## Films that contain tungsten: work function and density of states near the Fermi level

The table below lists the work function and density of states near the Fermi level of 12 films that contain tungsten. I calculate all values with r2SCAN+rVV10 in VASP. The structures come from an earlier relaxation with PBE, not with the method used here.

| crystal | crystal structure | film | work function (eV) | DOS within 0.2 eV of the Fermi level (states/eV per atom) |
|---|---|---|---|---|
| TiVW2N2(100) | Imm2 | 6.3 Å | 4.055 | 0.643 |
| W2Mo(110) | C2/m | 9.0 Å | 4.072 | 0.709 |
| TiW2(100) | Fmmm | 7.9 Å | 4.112 | 0.854 |
| TiTa4WC6(010) | C2/m | 4.7 Å | 4.237 | 0.596 |
| CrW4(0001) | R-3m | 13.5 Å | 4.308 | 0.670 |
| WMoC(001) | P2_1/c | 12.2 Å | 4.329 | 0.567 |
| NbWSi4(010) | Cmmm | 8.0 Å | 4.441 | 0.382 |
| W3Mo2(100) | – | 13 Å, W at the surface | 4.458 | 0.705 |
| WMoN2(100) | Imm2 | 8.6 Å | 4.532 | 0.513 |
| RuW2Mo2(100) | – | 13 Å, Ru at the surface | 4.660 | 0.855 |
| WMo(010) | Cmmm | 6.7 Å | 4.865 | 0.810 |
| WSi2(100) | I4/mmm | 9.7 Å | 5.053 | 0.492 |

Of all the crystals here, RuW2Mo2(100) comes out with the highest density of states near the Fermi level (0.855 states/eV per atom), while NbWSi4(010) has the lowest (0.382 states/eV per atom). Sorting by work function does not bring the density of states near the Fermi level into any clear order in this set. Compare NbWSi4(010) and W3Mo2(100). Their work function is nearly equal, 4.441 eV against 4.458 eV, yet the density of states near the Fermi level is 0.382 states/eV per atom for the one and 0.705 states/eV per atom for the other.